# Summary of density of states near the Fermi level, volume per atom, Fermi velocity and formation energy in crystals of space group Cmmm that contain tantalum

The table lists the density of states near the Fermi level, volume per atom, Fermi velocity and formation energy of 7 crystals of space group Cmmm that contain tantalum, calculated with r2SCAN in GPAW.

| crystal | DOS within 0.2 eV of the Fermi level (states/eV per atom) | volume per atom (Å³) | mean Fermi velocity (×10⁵ m/s) | formation energy (eV/atom) |
|---|---|---|---|---|
| TiTaSi2 | 0.46 | 15.17 | 4.75 | -0.3737 |
| TaSi | 0.39 | 15.63 | 8.77 | -0.2230 |
| Ta3V | 1.39 | 17.08 | 3.96 | 0.0433 |
| Ta3Ga | 0.79 | 17.40 | 4.44 | -0.1069 |
| Ta3W | 1.02 | 17.52 | 5.07 | -0.0202 |
| TiTa3 | 1.53 | 17.91 | 3.48 | 0.0448 |
| Ta3Nb | 1.35 | 18.14 | 4.65 | 0.0030 |

The largest volume per atom in the table belongs to Ta3Nb (18.14 Å³), the smallest to TiTaSi2 (15.17 Å³). Broadly, a larger volume per atom goes with a higher formation energy in this set. Compare Ta3W and Ta3V: Ta3W has the larger volume per atom, 17.52 Å³ against 17.08 Å³, yet its formation energy of -0.0202 eV/atom is lower than the 0.0433 eV/atom found for Ta3V.